Computed maximum shift of a host atom and outward shift of the neighbours for a set of point defects in crystals that contain cadmium

Using the unnamed code, we computed the maximum shift of a host atom and outward shift of the neighbours of 12 point defects in crystals that contain cadmium at the LDA level. The results are listed in the table.

```
crystal       crystal structure                                               defect  max. shift of a host atom (Å)  mean outward shift of neighbours (Å)
Cd2HgSeS2                    Cm  S vacancy (next to 3 Cd and 1 Hg), cell of 35 atoms                           1.22                                  −0.3
Cd7Te2S5                    R3m            S vacancy (site 2 of 5), cell of 41 atoms                           0.99                                  −0.4
MgCdS2                     P3m1  S vacancy (next to 1 Cd and 3 Mg), cell of 35 atoms                           0.82                                  −0.2
Mg3Cd5Te6Se2                R3m          Se vacancy (next to 4 Cd), cell of 47 atoms                           0.81                                   0.0
CdSnAs2                   P-4m2                         Cd vacancy, cell of 31 atoms                           0.44                                  −0.4
Zn3BeCd4Te8                  Pm           Zn vacancy (site 1 of 3), cell of 31 atoms                           0.38                                  −0.2
Mg2ZnCdO4                  P3m1                         Cd vacancy, cell of 31 atoms                           0.25                                   0.1
Be5CdO6                      Cm           Be vacancy (site 1 of 5), cell of 35 atoms                           0.20                                   0.2
Zn2CdHg2Te5                  Cm    Hg-on-Zn antisite (site 2 of 2), cell of 30 atoms                           0.17                                   0.2
ZnCd3Te4                  P-43m                  Cd-on-Zn antisite, cell of 32 atoms                           0.15                                   0.1
CdPbTe2                    R-3m                  Pb-on-Te antisite, cell of 28 atoms                           0.12                                   0.0
MgSc4Al2Cd                 R-3m                  Al-on-Cd antisite, cell of 32 atoms                           0.03                                   0.0
```

The maximum shift of a host atom ranges from 0.03 Å for the Al-on-Cd antisite in MgSc4Al2Cd to 1.22 Å for the S vacancy in Cd2HgSeS2. A larger outward shift of the neighbours is, for most of the crystals, accompanied by a smaller maximum shift of a host atom. Comparing the Be vacancy in Be5CdO6 and the Al-on-Cd antisite in MgSc4Al2Cd shows a deviation from this behaviour, since the Be vacancy in Be5CdO6 combines a larger outward shift of the neighbours (0.2 Å against 0.0 Å) with a maximum shift of a host atom that is larger (0.20 Å against 0.03 Å).